## The elastic constant C12, shear modulus and mean nearest-neighbour distance of crystals of space group R3m

The elastic constant C12, shear modulus and mean nearest-neighbour distance of 7 crystals of space group R3m are shown below. They were computed with SevenNet 0.13.0 at the SevenNet-0 level. The mean atomic mass comes from the formula alone, not from the calculations.

```
crystal     C12 (GPa)  shear modulus (GPa)  mean nearest-neighbour distance (Å)  mean atomic mass (u)
MnInAsSe         41.1                 15.8                                2.607                 80.91
Cd2SeS           37.1                 14.1                                2.603                 83.96
Ti4CrFe2Co      179.0                 37.4                                2.541                 51.76
MgZn3Se4         39.4                 20.9                                2.496                 67.04
Zn2SeS           46.6                 25.9                                2.392                 60.45
Hf2Ti2MoN5      172.1                 78.3                                2.175                 61.87
Si6GeC7         142.9                118.0                                1.902                 23.23
```

- The elastic constant C12 of Ti4CrFe2Co is 179.0 GPa. This is the highest value in the table. The elastic constant C12 of Cd2SeS is the lowest, at 37.1 GPa.
- Most crystals with a higher elastic constant C12 also show a higher shear modulus.
- Compare Ti4CrFe2Co and Si6GeC7. The elastic constant C12 is 179.0 GPa for Ti4CrFe2Co and 142.9 GPa for Si6GeC7. The shear modulus is 37.4 GPa for Ti4CrFe2Co and 118.0 GPa for Si6GeC7. So Ti4CrFe2Co has the higher elastic constant C12 but the lower shear modulus.
- The table holds 4 crystals that contain selenium. The mean elastic constant C12 is 41.0 GPa for these and 164.7 GPa for the rest.